### Point defects in crystals that contain strontium and their maximum atomic spin moment and maximum gap near the Fermi level

The following table gives the maximum atomic spin moment and maximum gap near the Fermi level of 12 point defects in crystals that contain strontium, as calculated with r2SCAN in GPAW.

```
crystal     crystal structure                                      defect  max. spin moment of an atom (μB)  max. gap near the Fermi level (eV)
SrMg2N2                  P4mm                                      25% Cu                              0.37                                 0.3
BaSr2Ti3O9              P-3m1  Ti vacancy (site 1 of 2), cell of 29 atoms                              0.42                                 1.3
Ba2SrWO6                  R-3          W-on-Ba antisite, cell of 30 atoms                              1.39                                 1.6
SrCaO2                   R-3m                   P-doped, cell of 28 atoms                              0.28                                 1.9
SrTiO3                 I4/mcm                  Zn-doped, cell of 40 atoms                              0.15                                 1.9
SrCaOsH6                F-43m                  Re-doped, cell of 36 atoms                              0.77                                 2.1
Sr3AsBr3                Pm-3m         Br-on-As antisite, cell of 28 atoms                              0.00                                 2.2
SrSe                rock salt                  As-doped, cell of 32 atoms                              0.25                                 2.2
Sr2SnS4                  Ama2  Sr vacancy (8-fold site), cell of 27 atoms                              0.15                                 2.8
SrF2                 fluorite            H interstitial, cell of 25 atoms                              0.26                                 4.0
SrClF                  P4/nmm                                     12.5% O                              0.49                                 4.5
SrCl2                fluorite                   S-doped, cell of 24 atoms                              0.41                                 4.9
```

The values in the table gave no indication that the maximum atomic spin moment depended on the maximum gap near the Fermi level in a systematic way. The largest maximum atomic spin moment in the table was found for the W-on-Ba antisite in Ba2SrWO6 (1.39 μB), the smallest for the Br-on-As antisite in Sr3AsBr3 (0.00 μB).